**Net spin moment per atom and volume per atom of crystals of space group P3m1 that contain oxygen**

Below you will find 15 crystals of space group P3m1 that contain oxygen, each with its net spin moment per atom and volume per atom as calculated in VASP with PBE+U.

| crystal | net moment per atom (μB) | volume per atom (Å³) |
|---|---|---|
| LiYCr3O8 | 0.46 | 11.3 |
| YMn3AgO8 | 0.69 | 12.1 |
| Zn4CdNi3O8 | 0.38 | 12.8 |
| LiLuMn3O8 | 0.69 | 10.8 |
| LiYMn3O8 | 0.69 | 11.1 |
| YMn3CuO8 | 0.69 | 11.6 |
| MnHg4O5 | 0.00 | 17.6 |
| MgZn4Co3O8 | 0.19 | 12.3 |
| Zn7CdNi2O10 | 0.01 | 12.7 |
| Zn7Co2NiO10 | 0.10 | 12.4 |
| MgCo4O5 | 0.00 | 12.2 |
| LiYV3O8 | 0.23 | 11.5 |
| MgMn4O5 | 0.00 | 13.7 |
| LiLuCr3O8 | 0.46 | 11.0 |
| Ba5V2Cr3O14 | 0.25 | 14.9 |

The volume per atom ranges from 10.8 Å³ for LiLuMn3O8 up to 17.6 Å³ for MnHg4O5. As a rough guide, the crystals whose net spin moment per atom is larger are mostly the ones whose volume per atom is smaller. The tendency does not hold for Ba5V2Cr3O14 and MgCo4O5. Although Ba5V2Cr3O14 has a larger net spin moment per atom (0.25 μB against 0.00 μB), its volume per atom (14.9 Å³) is larger than that of MgCo4O5 (12.2 Å³). Another pair that does not fit is YMn3AgO8 and LiYCr3O8. Although YMn3AgO8 has the larger net spin moment per atom, at 0.69 μB versus 0.46 μB, its volume per atom is larger: 12.1 Å³ against 11.3 Å³ for LiYCr3O8. If you separate out the 5 crystals that contain lithium, their mean volume per atom is 11.1 Å³, compared with 13.2 Å³ for the rest.